Calculated formation energy, mean nearest-neighbour distance and density of crystals of space group R3m

Calculations with r2SCAN in VASP gave the formation energy, mean nearest-neighbour distance and density of the 8 crystals of space group R3m in this table. The mean atomic mass is not a calculated result. It follows from the formula.

\begin{tabular}{lrrrr}
\hline
crystal & formation energy (eV/atom) & mean nearest-neighbour distance (Å) & density (g/cm³) & mean atomic mass (u) \\
\hline
TiNbWC2 & -0.604 & 2.14 & 9.5 & 70 \\
NbVSiC & -0.434 & 2.22 & 5.9 & 46 \\
In3B2Sb3As2 & 0.386 & 2.47 & 5.6 & 88 \\
In5SbAsP3 & -0.311 & 2.60 & 5.1 & 86 \\
In2SbAs & -0.291 & 2.70 & 5.6 & 107 \\
RbSe3Br & -0.485 & 2.74 & 3.6 & 80 \\
Mg2Cd3Te5 & -0.760 & 2.81 & 4.9 & 102 \\
Cs3RbAu7Sn2 & -0.419 & 2.97 & 8.6 & 162 \\
\hline
\end{tabular}

Cs3RbAu7Sn2 has the largest mean nearest-neighbour distance in the table, 2.97 Å. TiNbWC2 has the smallest mean nearest-neighbour distance, 2.14 Å. Crystals with a larger mean nearest-neighbour distance mostly have a higher mean atomic mass. An exception: RbSe3Br has a larger mean nearest-neighbour distance than In3B2Sb3As2 (2.74 Å against 2.47 Å), and still its mean atomic mass of 80 u is lower than that of In3B2Sb3As2, 88 u.